The values in the following table are band gap and volume per atom for 7 crystals that contain tellurium, all computed with optB88-vdW in CP2K 2026.2.

```
crystal	band gap (eV)	volume per atom (Å³)
TaNbTe2S2 (P3m1)	0.00	24.11
Hf4TeSe2S5 (Cm)	0.17	24.25
PdTe2 (Pa-3)	0.00	25.97
Cd2TeSe (P-4m2)	0.28	33.09
Pt2TeSe2S (P3m1)	0.00	22.41
Cd4TeSe3 (P-43m)	0.31	31.57
ZnTe (zinc blende)	0.91	29.98
```

The mean band gap is 0.06 eV for the 3 crystals that contain sulfur and 0.38 eV for the rest. Crystals with a larger volume per atom tend to have a larger band gap as well, though not in every case. For Cd2TeSe and ZnTe the order is different: Cd2TeSe has the larger volume per atom (33.09 Å³ versus 29.98 Å³), while its band gap (0.28 eV) is smaller than that of ZnTe (0.91 eV).